Crystals that contain silicon: mean nearest-neighbour distance and formation energy

I calculated the mean nearest-neighbour distance and formation energy of 12 crystals that contain silicon with SevenNet-0 in SevenNet, and the table below lists the results. The mean atomic mass is not a result of the calculations. It follows directly from the formula.

| crystal | structure | mean nearest-neighbour distance (Å) | formation energy (eV/atom) | mean atomic mass (u) |
|---|---|---|---|---|
| HfSi3O8 | P3 | 1.650 | −2.95 | 33 |
| TiSiO4 | Cmcm | 1.678 | −2.83 | 23 |
| Zn2SiO4 | Pbam | 1.872 | −1.88 | 32 |
| Si2GeC | I-42d | 2.042 | 0.18 | 35 |
| SiSnPbC | Cm | 2.286 | 0.51 | 92 |
| Ni2PdPtSi4 | Pm | 2.356 | −0.54 | 66 |
| PdSi | P4/nmm | 2.467 | −0.47 | 67 |
| Pt3Si7 | Im-3m | 2.472 | −0.23 | 78 |
| RuMoSi4 | P4/mmm | 2.492 | −0.43 | 52 |
| ZrTiSi4 | Amm2 | 2.554 | −0.61 | 42 |
| ZrTiSi4 | F222 | 2.577 | −0.58 | 42 |
| CsSi | Cmcm | 3.066 | 0.02 | 80 |

On the whole, the mean atomic mass is higher where the formation energy is higher. Compare Si2GeC with Ni2PdPtSi4: the first has the higher formation energy (0.18 eV/atom against −0.54 eV/atom) and still the lower mean atomic mass (35 u against 66 u). The 3 crystals that contain oxygen have a mean formation energy of −2.55 eV/atom, the others one of −0.24 eV/atom. Of all entries, SiSnPbC comes out with the highest formation energy (0.51 eV/atom), while HfSi3O8 has the lowest (−2.95 eV/atom).